**Computed band gap on the k-point mesh and lattice parameter c in crystals of space group P321 that contain fluorine**

For 18 crystals of space group P321 that contain fluorine I calculated the band gap on the k-point mesh and lattice parameter c with PBE+U, using VASP 6.6.1, and the following table sets out the results. A gap below 0.1 eV counts as zero.

```
crystal   gap on the k-point mesh (eV)  c (Å)
NaTiNiF6                          0.28   4.63
LiVMnF6                           2.61   4.73
LiCoPbF6                          1.37   5.30
MnCoAgF6                          0.14   4.74
LiMnCoF6                          1.11   4.60
LiFeNiF6                          3.88   4.61
MnFeAgF6                          1.84   5.27
LiMgCrF6                          4.19   4.63
NaAlNiF6                          5.64   4.69
LiVCuF6                           0.00   4.58
MgCrAgF6                          1.99   4.68
LiMn2F6                           0.43   4.75
LiGaCoF6                          3.64   4.63
NaFeCuF6                          0.18   4.94
LiMnBiF6                          3.88   4.90
Mn2AgF6                           0.10   4.77
LiGaFeF6                          3.18   4.72
LiVCoF6                           2.41   4.57
```

In this set, the lattice parameter c and the band gap on the k-point mesh appear to vary independently of each other. I find the largest lattice parameter c for LiCoPbF6, at 5.30 Å, and the smallest for LiVCoF6, at 4.57 Å.